This section reports calculated mean nearest-neighbour distance, Young's modulus and bulk modulus for 9 crystals of two elements. All values were obtained with PBE as implemented in VASP.

| crystal | mean nearest-neighbour distance (Å) | Young's modulus (GPa) | bulk modulus (GPa) |
|---|---|---|---|
| TiAl2 (fluorite) | 2.6884 | 23 | 71 |
| Na3Sb (P6_3/mmc) | 3.1357 | 30 | 20 |
| LaBi (NiAs type) | 3.3709 | 59 | 45 |
| Mg2Sn (antifluorite) | 2.9484 | 64 | 41 |
| CaNi2 (cubic Laves) | 2.6927 | 110 | 91 |
| SiGe (Pmm2) | 2.3993 | 134 | 75 |
| Co3Tc (Cu3Au type) | 2.5221 | 344 | 253 |
| VSi2 (P6_422) | 2.4893 | 347 | 175 |
| Hf6C5 (C2/m) | 2.2474 | 377 | 203 |

- No crystal in the table exceeds the mean nearest-neighbour distance of LaBi, which is 3.3709 Å, and none falls below that of Hf6C5, which is 2.2474 Å.
- As a rule, the crystals whose Young's modulus is higher are those whose mean nearest-neighbour distance is smaller. The tendency is not without exceptions.
- One departure from the trend concerns LaBi and TiAl2. With a Young's modulus of 59 GPa, LaBi lies above TiAl2 at 23 GPa, but its mean nearest-neighbour distance, 3.3709 Å, is larger than that of TiAl2, 2.6884 Å.